Calculated mean nearest-neighbour distance and density of crystals that contain cobalt

For 11 crystals that contain cobalt, the mean nearest-neighbour distance and density were calculated with MACE-MPA-0. The calculations were run in MACE 0.3.16, and the results are collected in the table. Unlike the other columns, the mean atomic mass follows directly from the formula.

\begin{tabular}{lrrr}
\hline
crystal & mean nearest-neighbour distance (Å) & density (g/cm³) & mean atomic mass (u) \\
\hline
CoNi3Si8 (P4/mmm) & 2.3333 & 4.78 & 38.31 \\
TiAl2CoNi2 (P3m1) & 2.5091 & 6.21 & 46.36 \\
YAlCo3Si (P-6m2) & 2.4525 & 6.28 & 53.46 \\
Al6Co5Rh (P4/mmm) & 2.4837 & 6.49 & 46.62 \\
VCo (CsCl type) & 2.4987 & 7.60 & 54.94 \\
FeCoSn2 (P2/m) & 2.6219 & 8.40 & 88.05 \\
Co6Pd (C2/m) & 2.4742 & 9.35 & 65.72 \\
Co3Rh (Pmm2) & 2.5119 & 9.74 & 69.93 \\
AlCo2Ir (Immm) & 2.5036 & 11.20 & 84.27 \\
Co3Ir (Pmm2) & 2.5246 & 12.81 & 92.25 \\
CoAu3 (Cu3Au type) & 2.8606 & 16.30 & 162.46 \\
\hline
\end{tabular}

When the crystals are compared by mean nearest-neighbour distance, those with the larger values are mostly found to have a higher mean atomic mass too. This does not hold for every pair. TiAl2CoNi2 has a larger mean nearest-neighbour distance than Co6Pd (2.5091 Å against 2.4742 Å), but a lower mean atomic mass (46.36 u against 65.72 u). Of all crystals in the table, CoNi3Si8 has the smallest mean nearest-neighbour distance (2.3333 Å) and CoAu3 the largest (2.8606 Å).